**Calculated density, basal-plane Drude plasma energy and volume per atom for crystals that contain hafnium**

This table gives 9 crystals that contain hafnium with their density, basal-plane Drude plasma energy and volume per atom, calculated in the unnamed plane-wave code with PBEsol.

\begin{tabular}{lrrr}
\hline
crystal & density (g/cm³) & basal-plane Drude plasma energy (eV) & volume per atom (Å³) \\
\hline
ScHfSb (P4/nmm) & 8.634 & 4.049 & 22.131 \\
Hf2Ge (I4/mcm) & 12.662 & 2.882 & 18.780 \\
Hf2InC (R3m) & 11.653 & 4.672 & 17.235 \\
HfS (NiAs type) & 10.607 & 3.854 & 16.481 \\
HfTaVC2 (R3m) & 11.793 & 2.670 & 12.233 \\
ZrHf2C2N (P-3m1) & 11.068 & 5.757 & 12.159 \\
ScHfN2 (P4/mmm) & 9.311 & 6.978 & 11.212 \\
HfNb2N3 (I4/mmm) & 10.345 & 9.742 & 10.871 \\
HfV2N3 (P-3m1) & 9.445 & 5.334 & 9.447 \\
\hline
\end{tabular}

On the whole, volume per atom runs against basal-plane Drude plasma energy: the higher the basal-plane Drude plasma energy, the smaller the volume per atom, with exceptions. Compare ScHfSb and HfTaVC2. ScHfSb has a higher basal-plane Drude plasma energy (4.049 eV vs 2.670 eV), but its volume per atom is larger: 22.131 Å³ vs 12.233 Å³.

For the 4 crystals that contain nitrogen, mean basal-plane Drude plasma energy is 6.953 eV. For all others it is 3.625 eV. Of all entries, HfNb2N3 has the highest basal-plane Drude plasma energy, 9.742 eV, and HfTaVC2 the lowest basal-plane Drude plasma energy, 2.670 eV.